# Calculated density and minimum direct gap of crystals that contain tellurium

Here the calculated density and minimum direct gap are shown for 11 crystals that contain tellurium. The values come from PBE+D3(BJ) calculations carried out in VASP.

```
crystal        structure  density (g/cm³)  minimum direct gap (eV)
Bi5AsTe3Se3         P3m1             8.06                     0.20
MgZn2CdTe4         P-4m2             5.22                     1.25
Ga3InTeSe3          P3m1             5.30                     0.35
Bi2Sb2TeSe4S          Pm             6.79                     0.37
ScSb3Te5Se            Pm             6.23                     0.49
BiSb3Te3S3            Cm             6.30                     0.40
ScBi2SbTe4Se2         Pm             6.88                     0.75
WMo3TeS7            P3m1             6.31                     1.16
Bi4Te3Se2S            Pm             7.68                     0.62
In8Te2Se3S3         P3m1             5.27                     0.15
ScSb3Te3Se3           Cm             6.01                     0.61
```

Knowing the density of a crystal in this set says little about its minimum direct gap. Taken together, the 5 crystals in the table that contain bismuth have a mean density of 7.14 g/cm³. For the other crystals, the mean is 5.72 g/cm³.